## Results for crystals that contain tantalum: effective electron mass, minimum direct gap, effective hole mass and density

The table lists the effective electron mass, minimum direct gap, effective hole mass and density of 6 crystals that contain tantalum, calculated with PBEsol in the unnamed code.

```
crystal            electron mass (mₑ)  minimum direct gap (eV)  hole mass (mₑ)  density (g/cm³)
LuScTa2O8 (I-4m2)                1.17                    3.986            1.48              7.3
Sc2TaNbO8 (I-4)                  2.43                    3.712            1.63              6.3
Li2TaNbO6 (R-3)                  0.61                    2.992            1.70              6.0
LaTaO4 (Pbca)                    0.52                    2.570            0.92              7.8
Sc2TaVO8 (I-4)                   3.26                    2.488            2.02              5.9
TaNbN2 (Imm2)                    0.46                    0.639            0.16             11.8
```

- The density ranges from 5.9 g/cm³ for Sc2TaVO8 to 11.8 g/cm³ for TaNbN2.
- There is no exception: effective hole mass and density put the crystals in opposite order.
- The mean density is 6.5 g/cm³ among the 3 crystals that contain scandium and 8.5 g/cm³ among the others.

It is not clear from calculations of this kind whether all of these crystals can be made. Some are known only on paper.